Formation energy, minimum optical phonon frequency and volume per atom of crystals that contain lithium

For 14 crystals that contain lithium, the formation energy, minimum optical phonon frequency and volume per atom were calculated with PET-MAD-S 1.6. The calculations were run in UPET, and the results are collected in the table.

| crystal | formation energy (eV/atom) | min. optical phonon at Γ (cm⁻¹) | volume per atom (Å³) |
|---|---|---|---|
| Rb2LiRhBr6 (P-3m1) | −1.5238 | 23.7 | 29.95 |
| LiSbTe2 (P-3m1) | −0.5105 | 60.0 | 28.36 |
| Ba2Li2AsP (Pmm2) | −1.1096 | 62.1 | 26.29 |
| LiBiSe2 (P4mm) | −0.7637 | 56.7 | 25.42 |
| Na6LiAuS4 (C2/m) | −1.1913 | −33.8 | 22.75 |
| Li3Sb (P4/mmm) | −0.5230 | 204.8 | 19.02 |
| Li4InGe (P-6m2) | −0.2594 | −100.4 | 17.04 |
| LiMgPtSn (F-43m) | −0.7147 | 118.2 | 16.64 |
| LiCdF3 (cubic perovskite) | −2.3449 | −240.9 | 16.31 |
| Li2S (antifluorite) | −1.5349 | 331.4 | 15.35 |
| Li2GaAu (F-43m) | −0.5212 | 126.7 | 14.75 |
| Li2GeN2 (I4/mmm) | −0.2232 | 187.1 | 14.64 |
| LiPbF3 (cubic perovskite) | −2.8110 | −77.9 | 11.59 |
| NaLi2F3 (P2/m) | −3.0567 | −49.3 | 9.59 |

Among the listed crystals, the volume per atom is largest for Rb2LiRhBr6, at 29.95 Å³, and smallest for NaLi2F3, at 9.59 Å³. Between volume per atom and formation energy, no clear connection can be made out for these crystals.

The phonon frequencies are tabulated with imaginary ones written as negative. Any negative value thus shows that this form of the structure is not stable.